The table below lists density of states near the Fermi level and mean nearest-neighbour distance for 11 films that contain titanium. All values were calculated at the LDA level with VASP.

| crystal | crystal structure | film | DOS within 0.2 eV of the Fermi level (states/eV per atom) | mean nearest-neighbour distance (Å) |
|---|---|---|---|---|
| TiNb2Al9(100) | C2/m | 20.4 Å | 0.440 | 2.66 |
| TiO(10-10) | P-62m | 7.1 Å | 0.725 | 1.99 |
| Ba2TiNbS6(10-10) | P-3m1 | 5.8 Å | 0.115 | 2.55 |
| TiSiGe(010) | Fdd2 | 10.7 Å | 0.659 | 2.55 |
| TiAu4(110) | I4/m | 9.1 Å | 0.738 | 2.73 |
| TiAl2(001) | I4_1/amd | 6.0 Å | 0.425 | 2.70 |
| Ti2AlSi3(010) | – | 8 Å, Al at the surface | 0.690 | 2.49 |
| TiWO4(100) | I-4m2 | 5.8 Å | 0.390 | 1.86 |
| TiCoNi2Si2(010) | Pmc2_1 | 13.7 Å | 0.833 | 2.28 |
| TiMoN2(10-10) | P-3m1 | 9.8 Å | 0.443 | 2.07 |
| Ti2NbN3(001) | I4/mmm | 19.2 Å | 0.433 | 2.07 |

Within this set, the density of states near the Fermi level does not follow the mean nearest-neighbour distance in any evident way. TiAu4(110) (mean nearest-neighbour distance 2.73 Å) and TiAl2(001) (mean nearest-neighbour distance 2.70 Å) are nearly matched in mean nearest-neighbour distance. Their densities of states near the Fermi level, 0.738 states/eV per atom and 0.425 states/eV per atom, are not.